**Point defects in crystals that contain scandium compared by change in volume per atom and distance to the site's neighbours**

Below you'll find change in volume per atom and distance to the site's neighbours for 11 point defects in crystals that contain scandium. These are calculated values (MACE-MPA-0, run in MACE 0.3.16).

| crystal | crystal structure | defect | change in volume (%) | mean distance to neighbours (Å) |
|---|---|---|---|---|
| YScAl2N4 | P2/m | Ti-doped, cell of 32 atoms | -0.9 | 2.170 |
| Sc5In2N7 | C2/m | O-doped, cell of 28 atoms | -0.4 | 2.308 |
| Sc | hcp | Li-doped, cell of 36 atoms | -0.3 | 3.255 |
| Sc2Si2O7 | C2/m | Sn-doped, cell of 55 atoms | -0.1 | 2.128 |
| Sc2SnPbO6 | R3 | Mn-doped, cell of 30 atoms | 0.1 | 2.253 |
| Sc3P2 | P4/m | 6.25% As | 0.5 | 2.848 |
| Sc4InN5 | I4/mmm | Cd-doped, cell of 50 atoms | 0.5 | 2.380 |
| ScCd3 | P6_3/mmc | Lu-doped, cell of 24 atoms | 1.2 | 3.173 |
| ScNi5 | P6/mmm | 10% Mn | 1.7 | 2.415 |
| ScTlS2 | P6_3/mmc | 25% Sn | 2.0 | 2.722 |
| ScAl3O6 | P-3m1 | 8.33% Sn | 2.7 | 2.151 |

Comparing the distance to the site's neighbours with the change in volume per atom across the table, there is no clear pattern. The mean change in volume per atom is -0.3 % among the 3 crystals that contain nitrogen and 1.0 % among the remaining ones.